The table below lists the volume per atom and density of 8 crystals of three elements, all calculated with rigid-ion Morse in LAMMPS 22 Jul 2025.

| crystal | structure | volume per atom (Å³) | density (g/cm³) |
|---|---|---|---|
| Ni2SiO4 | spinel | 9.5 | 5.25 |
| ZrSi3O8 | Immm | 9.5 | 4.41 |
| Li8TiO6 | P6_3cm | 9.8 | 2.26 |
| TiGeO4 | P-42_1m | 9.9 | 5.15 |
| Zr3TiO8 | R-3m | 10.8 | 5.78 |
| CaZn5O6 | P3m1 | 12.6 | 5.07 |
| BaZrO3 | cubic perovskite | 14.8 | 6.21 |
| TiSiO4 | P-6m2 | 20.0 | 1.94 |

Compare Li8TiO6 and TiGeO4: almost equal in volume per atom (9.8 Å³ and 9.9 Å³), they part ways in density (2.26 g/cm³ and 5.15 g/cm³). This set of crystals reveals no clear connection between the volume per atom and the density. To get the density, divide the mean atomic mass by the volume per atom. Mass in u over volume in Å³, times 1.6605, yields g/cm³.